Crystals of space group Pmm2, calculated lattice parameter a, effective hole mass, effective electron mass and density

Calculations with r2SCAN+D3(BJ) in VASP gave the lattice parameter a, effective hole mass, effective electron mass and density of 8 crystals of space group Pmm2, which are listed here.

```
crystal,a (Å),hole mass (mₑ),electron mass (mₑ),density (g/cm³)
TaReMo2S8,3.2369,0.73,0.678,6.3
WMo3Se2S6,3.2011,0.77,0.556,6.1
AlGa2BN4,3.0215,1.48,0.297,4.0
ZnSn3O4,3.7884,0.53,0.467,5.9
ZnSn7O8,3.8139,2.32,0.409,6.2
Si3PbC4,3.2022,0.66,0.304,6.0
GaB7P8,3.2727,0.33,0.342,2.4
AlB7As8,3.4228,0.38,0.330,3.8
```

Where the effective hole mass is larger, the density is usually higher as well. The tendency does not hold for AlGa2BN4 and TaReMo2S8. The effective hole mass of AlGa2BN4 is larger, 1.48 mₑ against 0.73 mₑ, but its density, 4.0 g/cm³, is lower than that of TaReMo2S8, 6.3 g/cm³.